We ran LDA calculations in CP2K 2026.2 on 7 films that contain carbon, and the table shows the resulting band gap and ionisation energy. The geometries were taken from an earlier relaxation with PBEsol.

```json
[
  {"crystal": "Al4C3(11-20)", "crystal structure": "R-3m", "film": "5.0 Å", "band gap (eV)": 0.206, "ionisation energy (eV)": 4.74},
  {"crystal": "BPC2(110)", "crystal structure": "–", "film": "11 Å, B at the surface", "band gap (eV)": 0.400, "ionisation energy (eV)": 5.22},
  {"crystal": "Si2Ge5C(11-20)", "crystal structure": "P3m1", "film": "7.5 Å", "band gap (eV)": 0.420, "ionisation energy (eV)": 4.88},
  {"crystal": "Si4GeC(11-20)", "crystal structure": "P3m1", "film": "3.6 Å", "band gap (eV)": 0.579, "ionisation energy (eV)": 5.05},
  {"crystal": "In2CS(11-20)", "crystal structure": "R3m", "film": "3.8 Å", "band gap (eV)": 0.997, "ionisation energy (eV)": 5.42},
  {"crystal": "SnC(10-10)", "crystal structure": "wurtzite", "film": "9.2 Å, H-capped", "band gap (eV)": 2.283, "ionisation energy (eV)": 4.50},
  {"crystal": "SiC(10-10)", "crystal structure": "P6_3mc", "film": "5.3 Å, H-capped", "band gap (eV)": 3.195, "ionisation energy (eV)": 5.07}
]
```

In this table the ionisation energy and the band gap show no clear relation to each other. The band gap ranges from 0.206 eV for Al4C3(11-20) up to 3.195 eV for SiC(10-10). Si4GeC(11-20) and SiC(10-10) match closely in ionisation energy (5.05 eV versus 5.07 eV) but are well apart in band gap, where Si4GeC(11-20) has 0.579 eV and SiC(10-10) has 3.195 eV.